The table lists the maximum atomic spin moment and band gap of 6 single layers, as calculated with LDA in FLEUR MaX-R8.1. Prior to these calculations, all structures were relaxed using PBE.

| crystal | max. spin moment of an atom (μB) | band gap (eV) |
|---|---|---|
| MnCl3 | 4.1 | 0.29 |
| FeCl3 | 3.7 | 0.44 |
| CrCl3 | 2.7 | 1.62 |
| VSn3S8 | 0.7 | 0.00 |
| ZrTiMoS6 | 0.4 | 0.00 |
| VS2 | 0.0 | 0.00 |

A mean band gap of 0.00 eV is found for the 3 crystals that contain sulfur, compared with 0.78 eV for the remainder. Crystals with a larger maximum atomic spin moment tend to have a larger band gap as well. This tendency is not followed by MnCl3 and CrCl3. Although MnCl3 has the larger maximum atomic spin moment (4.1 μB against 2.7 μB), its band gap is smaller (0.29 eV against 1.62 eV).